Screening crystals that contain tantalum by effective electron mass, formation energy and mean nearest-neighbour distance

This screening covered 9 crystals that contain tantalum. Their effective electron mass, formation energy and mean nearest-neighbour distance were computed with PBEsol in VASP and are collected in the table.

```
crystal             electron mass (mₑ)  formation energy (eV/atom)  mean nearest-neighbour distance (Å)
NaLiTaNbSe6 (R3)                 0.429                     -0.7142                                 2.52
Lu2ScTaO7 (Ama2)                 1.138                     -3.4332                                 2.04
Y3Sc3Ta2O14 (C2)                 1.304                     -3.4422                                 2.04
LaTa2AgO7 (I-4m2)                0.496                     -2.7035                                 2.03
CaTaNO2 (P4mm)                   0.519                     -2.4188                                 2.03
LiTaO3 (C2/m)                    1.293                     -2.7300                                 1.99
TaNb3Al4O16 (Immm)               0.857                     -2.9111                                 1.94
Ta3AgO8 (Pmmn)                   1.105                     -2.5060                                 1.91
Lu2TaNbO8 (I-4m2)                0.759                     -3.1354                                 1.91
```

Across the table, the mean nearest-neighbour distance does not follow the effective electron mass in any obvious way.